# Computed band gap, mean nearest-neighbour distance and effective electron mass, sheets that contain tellurium

The table below lists the band gap, mean nearest-neighbour distance and effective electron mass of 13 sheets that contain tellurium, which we calculate with PBE+D3(BJ) in VASP 6.6.1.

```
crystal               form  band gap (eV)  mean nearest-neighbour distance (Å)  electron mass (mₑ)
BiSb5Te6Se3   single layer          0.679                                 2.98               0.099
Al2TeSe       single layer          1.555                                 2.55               0.445
ScBiSb2Te6    single layer          0.882                                 2.96               0.257
InTeI         single layer          1.293                                 2.90               1.580
Mo2TeS3       single layer          1.499                                 2.45               0.628
BiSb3Te2Se4   single layer          0.889                                 2.85               0.104
Ga6Te3Se2S    single layer          0.498                                 2.50               0.304
InTe          single layer          1.600                                 2.82               0.145
Y2Bi2Te3Se3   single layer          1.375                                 2.93               0.166
CuTeBr        single layer          0.785                                 2.51               1.614
Bi2Sb4Te6Se3      2 layers          0.438                                 2.99               0.088
Bi2Te3        single layer          1.062                                 3.09               0.094
CdMoTeO6          2 layers          3.110                                 1.88               1.113
```

Most crystals that have a larger mean nearest-neighbour distance show a smaller effective electron mass. One departure is seen for InTeI, whose mean nearest-neighbour distance of 2.90 Å is larger than the 2.50 Å of Ga6Te3Se2S, while its effective electron mass of 1.580 mₑ is larger than the 0.304 mₑ of Ga6Te3Se2S. ScBiSb2Te6 and BiSb3Te2Se4 likewise go against it. With 2.96 Å, ScBiSb2Te6 has a larger mean nearest-neighbour distance than BiSb3Te2Se4 with 2.85 Å, yet the effective electron mass of ScBiSb2Te6 (0.257 mₑ) is larger than that of BiSb3Te2Se4 (0.104 mₑ). The 6 crystals that contain bismuth have a mean effective electron mass of 0.135 mₑ, the others one of 0.833 mₑ.